## Table of density, density of states near the Fermi level and mean nearest-neighbour distance for crystals of space group R3m

The data cover 10 crystals of space group R3m. Their density, density of states near the Fermi level and mean nearest-neighbour distance were computed in Quantum ESPRESSO at the PBE level. The mean atomic mass is not a result of the calculations. It follows from the formula.

| crystal | density (g/cm³) | DOS within 0.2 eV of the Fermi level (states/eV per atom) | mean nearest-neighbour distance (Å) | mean atomic mass (u) |
|---|---|---|---|---|
| AgInTe2 | 5.627 | 0.194 | 2.801 | 119 |
| Ti2Cu2Ag | 7.183 | 1.056 | 2.734 | 66 |
| GaCu3Ag3Sb | 8.771 | 0.261 | 2.636 | 88 |
| MgGeBiP | 5.312 | 0.374 | 2.611 | 84 |
| Si2GeSn | 4.135 | 0.059 | 2.475 | 62 |
| CuSbS2 | 4.607 | 0.540 | 2.385 | 62 |
| HfTiBN | 8.905 | 0.224 | 2.241 | 63 |
| GaB3As4 | 5.160 | 0.055 | 2.126 | 50 |
| TiBiO3 | 7.840 | 0.666 | 2.045 | 61 |
| AlB4PN4 | 3.254 | 0.035 | 1.634 | 16 |

In most cases, the crystal with the larger mean nearest-neighbour distance also has the higher mean atomic mass. Some pairs break this pattern. Against the trend, the mean atomic mass of Si2GeSn is lower than that of HfTiBN, at 62 u against 63 u. This holds although the mean nearest-neighbour distance of Si2GeSn is larger, at 2.475 Å against 2.241 Å. The largest value of the mean nearest-neighbour distance is 2.801 Å, for AgInTe2. The smallest is 1.634 Å, for AlB4PN4.